## Calculated maximum lasting d-shell moment and maximum instantaneous d-shell moment of crystals that contain strontium

For 10 crystals that contain strontium we computed the maximum lasting d-shell moment and maximum instantaneous d-shell moment at the PBEsol+DMFT level in w2dynamics 1.1.5 on the bands of Quantum ESPRESSO 7.5. The results are given in the following table. The geometries come from an earlier relaxation with HSE06. The DMFT results are for the paramagnetic state at 600 K. The mean atomic mass column is derived from the formula alone and is not part of the computed results.

```
crystal             mean atomic mass (u)  max. lasting moment of a d shell (μB)  max. instantaneous moment of a d shell (μB)
SrMnSO6 (P312)                        30                                   2.95                                          3.2
SrMnF6 (Fm-3m)                        32                                   2.94                                          3.1
SrMnWO6 (P312)                        47                                   2.94                                          3.1
SrCoGe2O6 (C2/c)                      39                                   2.88                                          2.9
Sr2RuBiO6 (Fm-3m)                     58                                   2.49                                          2.8
Sr2ScRuO6 (Fm-3m)                     42                                   2.32                                          2.6
SrNiO2 (Cmcm)                         45                                   1.79                                          1.9
SrNiO3 (P6_3mc)                       39                                   0.00                                          1.2
SrNbNO2 (P4mm)                        45                                   0.00                                          1.5
SrSc2TiO6 (P4/mmm)                    32                                   0.00                                          1.2
```

The mean maximum instantaneous d-shell moment is 3.1 μB for the group of 3 crystals that contain manganese, against 2.0 μB outside that group. On the whole, the maximum instantaneous d-shell moment goes up with the maximum lasting d-shell moment: where the maximum lasting d-shell moment is larger, the maximum instantaneous d-shell moment is mostly larger too.